The table below lists the maximum zone-centre phonon frequency without LO shift, volume per atom and minimum direct gap of 9 crystals that contain indium, all calculated with PBEsol in the unnamed plane-wave code.

```
crystal     structure  max. phonon at Γ, no LO shift (cm⁻¹)  volume per atom (Å³)  minimum direct gap (eV)
NbInO4           C2/m                                881.67                 14.24                      3.8
Al3Ga2InN6         Pm                                749.41                 11.53                      1.8
LiInSe2         I-42d                                351.00                 25.81                      1.6
Ga2InP3          C222                                367.84                 21.77                      1.1
InAlN2          P-4m2                                627.34                 12.76                      1.1
GaInHgTe4         I-4                                210.55                 32.53                      0.6
GaInS3            R32                                348.34                 19.92                      0.6
GaInAg2S4         I-4                                336.22                 22.38                      0.6
InCuC2O6          R-3                               1370.85                 10.32                      0.3
```

Crystals with a larger volume per atom tend to have a lower maximum zone-centre phonon frequency without LO shift, though the rule is not without exceptions. The tendency does not hold for NbInO4 and Al3Ga2InN6. Here the crystal with the larger volume per atom, NbInO4 (14.24 Å³ against 11.53 Å³), has the higher maximum zone-centre phonon frequency without LO shift: 881.67 cm⁻¹ against 749.41 cm⁻¹. Among the 5 crystals that contain gallium, the mean maximum zone-centre phonon frequency without LO shift is 402.47 cm⁻¹. The remaining crystals have a mean of 807.71 cm⁻¹. The highest maximum zone-centre phonon frequency without LO shift in the table belongs to InCuC2O6 (1370.85 cm⁻¹), the lowest to GaInHgTe4 (210.55 cm⁻¹).